The effective electron mass and minimum direct gap of crystals that contain silver

The following table contains the effective electron mass and minimum direct gap of 7 crystals that contain silver. These values were obtained by calculation with rSCAN, run in VASP 6.6.1. The structures used here had previously been relaxed with PBEsol. No calculation was needed for the mean atomic mass, which was derived from the formula of each crystal.

```
crystal,structure,electron mass (mₑ),minimum direct gap (eV),mean atomic mass (u)
LiAgS,Cmcm,0.359,2.56,48.96
Ag4Cl3F,P4/mmm,0.314,2.47,69.60
CsAgO,Cmcm,0.868,1.68,85.59
AgBi2S3Cl,P2_1/m,0.324,1.47,93.92
CsAg2Br3,Cmcm,0.354,2.63,98.06
AgBi2S3Br,P2_1/m,0.301,1.56,100.27
AgAuS,Cmcm,0.122,0.46,112.30
```

The effective electron mass ranged from 0.122 mₑ for AgAuS to 0.868 mₑ for CsAgO. Crystals with a higher mean atomic mass tended to have a smaller effective electron mass. Compared with Ag4Cl3F, CsAg2Br3 had a higher mean atomic mass, 98.06 u against 69.60 u, and yet a larger effective electron mass, 0.354 mₑ against 0.314 mₑ, contrary to the tendency.